**Layer spacing, band gap and mean nearest-neighbour distance for a set of sheets that contain iodine**

The table below lists the layer spacing, band gap and mean nearest-neighbour distance of 6 sheets that contain iodine, calculated with rev-vdW-DF2 in VASP.

<table>
<tr><th>crystal</th><th>form</th><th>layer spacing (Å)</th><th>band gap (eV)</th><th>mean nearest-neighbour distance (Å)</th></tr>
<tr><td>MoPI</td><td>4 layers</td><td>6.31</td><td>0.0</td><td>2.5646</td></tr>
<tr><td>LuTlPI</td><td>parallel, Tl over I</td><td>9.27</td><td>1.5</td><td>2.8611</td></tr>
<tr><td>SrPbPI</td><td>turned 180°, Pb over P</td><td>8.51</td><td>0.0</td><td>2.9969</td></tr>
<tr><td>CoI2</td><td>turned 180°, I over I</td><td>6.89</td><td>0.0</td><td>2.6466</td></tr>
<tr><td>Tl2ICl</td><td>2 layers</td><td>6.21</td><td>1.6</td><td>3.1298</td></tr>
<tr><td>TaInPI</td><td>3 layers</td><td>9.88</td><td>0.0</td><td>2.6188</td></tr>
</table>

At the top of the mean nearest-neighbour distance range sits Tl2ICl with 3.1298 Å. At the bottom is MoPI with 2.5646 Å. Where mean nearest-neighbour distance is larger, band gap is usually larger too. One exception: SrPbPI has the larger mean nearest-neighbour distance (2.9969 Å against 2.8611 Å for LuTlPI), yet its band gap (0.0 eV) is smaller than that of LuTlPI (1.5 eV).